**How films that contain oxygen compare in mean nearest-neighbour distance and work function**

The mean nearest-neighbour distance and work function shown for these 9 films that contain oxygen are calculated values, obtained with LDA in SIESTA.

```
crystal,crystal structure,film,mean nearest-neighbour distance (Å),work function (eV)
IrRuO4(100),P-42_1m,8.9 Å,1.92,5.852
Nb2Sn3O10(110),–,"7 Å, Nb at the surface",1.94,5.968
IrWO4(010),Cmmm,6.7 Å,1.95,5.353
NbO(110),Pm-3m,4.0 Å,1.98,2.922
TiO(10-10),P-62m,15.6 Å,1.99,3.243
Sr2CrO4(001),I4/mmm,18.8 Å,2.06,2.242
Mg2ZnSnO4(001),–,"12 Å, Sn at the surface",2.08,4.275
SrZrO2(11-20),R3m,7.3 Å,2.09,1.880
Ca4SbPO(100),I4mm,6.8 Å,2.49,3.007
```

Of all the crystals listed, Nb2Sn3O10(110) has the largest work function (5.968 eV) and SrZrO2(11-20) the smallest work function (1.880 eV). In most rows, mean nearest-neighbour distance and work function pull in opposite directions: a larger mean nearest-neighbour distance usually comes with a smaller work function.

One pair that goes against it is Mg2ZnSnO4(001) and NbO(110). Although Mg2ZnSnO4(001) has the larger mean nearest-neighbour distance, 2.08 Å compared with 1.98 Å, its work function of 4.275 eV is larger than the 2.922 eV of NbO(110). The same holds for Ca4SbPO(100) compared with Sr2CrO4(001). Although Ca4SbPO(100) has a larger mean nearest-neighbour distance (2.49 Å versus 2.06 Å), its work function of 3.007 eV is larger than the value of 2.242 eV for Sr2CrO4(001). Compare Sr2CrO4(001) and Mg2ZnSnO4(001): nearly equal in mean nearest-neighbour distance (2.06 Å and 2.08 Å), they differ clearly in work function (2.242 eV and 4.275 eV).